This table covers 12 crystals that contain cadmium. It gives their elastic constant C13, formation energy and elastic constant C12, calculated with PET-OMAD-S. The program was UPET 0.3.1.

| crystal | C13 (GPa) | formation energy (eV/atom) | C12 (GPa) |
|---|---|---|---|
| ScCdSbS4 (I-4) | 16.48 | -0.710 | 24.1 |
| Zn3CdSe2S2 (P3m1) | 40.54 | -0.674 | 48.4 |
| Cd2SeS (P4/mmm) | 44.26 | -0.493 | 59.6 |
| CdHgS2 (P3m1) | 43.26 | -0.409 | 53.3 |
| Zn4CdTe5 (R3m) | 28.23 | -0.388 | 31.6 |
| RbCdSb (P4/nmm) | 12.89 | -0.386 | 9.8 |
| ScCdGe (P6_3mc) | 51.34 | -0.383 | 96.0 |
| HgCdSe2 (R3m) | 36.07 | -0.380 | 41.0 |
| CdSnP2 (I-42d) | 47.99 | -0.089 | 47.0 |
| Cd4HgRh2Si (R3m) | 57.02 | -0.053 | 89.4 |
| CdAu3Pb (P3m1) | 68.09 | -0.041 | 98.0 |
| CdIr4 (R-3m) | 146.95 | 0.115 | 166.1 |

In most cases a higher elastic constant C13 goes with a higher formation energy. This is a tendency, not a law. An exception: Zn3CdSe2S2 has a higher elastic constant C13 than RbCdSb (40.54 GPa against 12.89 GPa). Its formation energy is lower all the same (-0.674 eV/atom against -0.386 eV/atom). Of the crystals listed, 4 contain sulfur. Mean formation energy: -0.572 eV/atom. Mean for the remainder: -0.201 eV/atom. CdIr4 has the highest formation energy in the table, 0.115 eV/atom. ScCdSbS4 has the lowest formation energy, -0.710 eV/atom.